Data on band gap and mean nearest-neighbour distance for crystals that contain lanthanum

Using Quantum ESPRESSO 7.5 at the BLYP level, we calculated the band gap and mean nearest-neighbour distance of 8 crystals that contain lanthanum. The table summarizes the results.

\begin{tabular}{lrr}
\hline
crystal & band gap (eV) & mean nearest-neighbour distance (Å) \\
\hline
La2PN (P4/mmm) & 0.0 & 2.91 \\
LaNbSi2O8 (I-4m2) & 2.2 & 1.77 \\
LaOF (R-3m) & 4.2 & 2.50 \\
La2AsN (P4/mmm) & 0.0 & 2.96 \\
LaOF (half-Heusler) & 4.6 & 2.53 \\
LaNbGe2O8 (I-4m2) & 2.4 & 1.88 \\
LaOF (P4/nmm) & 4.4 & 2.51 \\
LaNbSiGeO8 (I-4m2) & 2.1 & 1.82 \\
\hline
\end{tabular}

Knowing the mean nearest-neighbour distance of a crystal in this table says little about its band gap. La2AsN has the largest mean nearest-neighbour distance in the table at 2.96 Å, while LaNbSi2O8 has the smallest at 1.77 Å.